**Calculated effective hole mass, volume per atom and density for crystals of space group Amm2**

Calculated with r2SCAN in VASP 6.6.1, the effective hole mass, volume per atom and density of 15 crystals of space group Amm2 are collected in the table below.

| crystal | hole mass (mₑ) | volume per atom (Å³) | density (g/cm³) |
|---|---|---|---|
| Y5GaN6 | 0.4 | 16.2 | 5.1 |
| ZrHf6SnO16 | 1.5 | 11.1 | 9.6 |
| SrCa2Ti3O9 | 1.2 | 11.7 | 4.3 |
| ScTaGe2O6 | 0.8 | 13.4 | 5.8 |
| SrCa3Zn2P4 | 0.4 | 27.0 | 2.8 |
| ZnCuSn4O10 | 3.7 | 13.1 | 6.0 |
| ZrSiPb2O6 | 0.5 | 13.4 | 7.8 |
| In12FeOs3 | 0.7 | 22.3 | 9.3 |
| Al10GaInAs12 | 0.3 | 23.3 | 4.0 |
| Ca8BiAs3O2 | 0.3 | 23.8 | 3.9 |
| KYSn2O6 | 1.6 | 13.3 | 5.8 |
| Mg2CdHgSeS3 | 0.5 | 25.0 | 4.5 |
| Zn3CdO4 | 0.4 | 13.5 | 5.7 |
| AlGa3Sb2As2 | 0.1 | 25.8 | 5.1 |
| K6SbPTe8 | 1.0 | 38.6 | 3.8 |

With 9.6 g/cm³, ZrHf6SnO16 has the highest density listed, while SrCa3Zn2P4 has the lowest at 2.8 g/cm³. The table shows a tendency for a larger volume per atom to go along with a lower density.

Against the tendency, In12FeOs3 has a larger volume per atom than SrCa2Ti3O9 (22.3 Å³ against 11.7 Å³) and still a density that is higher, 9.3 g/cm³ against 4.3 g/cm³. Density is the mean atomic mass divided by the volume per atom. For In12FeOs3, the mean atomic mass of 125.3 u against 30.4 u for SrCa2Ti3O9 more than makes up for its larger volume per atom, which is why In12FeOs3 is the denser crystal. Averaged over the 3 crystals that contain calcium, the density is 3.7 g/cm³. For the rest it is 6.0 g/cm³. Calculations of this kind do not show whether all of these crystals can be made, and some of them exist only on paper.